The table below gives the effective hole mass and formation energy for 13 crystals of three elements. All numbers come from rev-vdW-DF2 calculations run in VASP 6.6.1.

| crystal | structure | hole mass (mₑ) | formation energy (eV/atom) |
|---|---|---|---|
| WMo3S8 | P-6m2 | 0.8 | -1.0217 |
| Al2Ge4O11 | P-1 | 3.2 | -2.1573 |
| MgGe3O4 | Amm2 | 1.5 | -1.5547 |
| Al2SeS | R3m | 0.5 | -0.8635 |
| Zn2SnTe3 | P3m1 | 0.4 | -0.2538 |
| Sb4Te3S3 | Cm | 0.2 | -0.2132 |
| SrSn3O4 | Cm | 1.2 | -1.6941 |
| SnPbO2 | Pma2 | 1.2 | -1.3388 |
| W2Te3Se | P3m1 | 1.3 | -0.1560 |
| GeSnS2 | Cc | 0.4 | -0.4946 |
| WSeS | P-3m1 | 0.8 | -0.7434 |
| Sn8TeO7 | Cm | 0.9 | -1.1732 |
| GeSnO2 | Cm | 1.1 | -1.2582 |

Among these crystals, the formation energy is highest for W2Te3Se, with -0.1560 eV/atom. It is lowest for Al2Ge4O11, with -2.1573 eV/atom. The formation energy and the effective hole mass seem to move in opposite directions. There may be exceptions to this. Comparing W2Te3Se and WMo3S8 shows an exception. The formation energy is higher for W2Te3Se (-0.1560 eV/atom) than for WMo3S8 (-1.0217 eV/atom). The effective hole mass, however, is larger for W2Te3Se (1.3 mₑ) than for WMo3S8 (0.8 mₑ). The mean formation energy differs between two groups. It is -1.5294 eV/atom for the 6 crystals that contain oxygen. It is -0.5352 eV/atom for the others.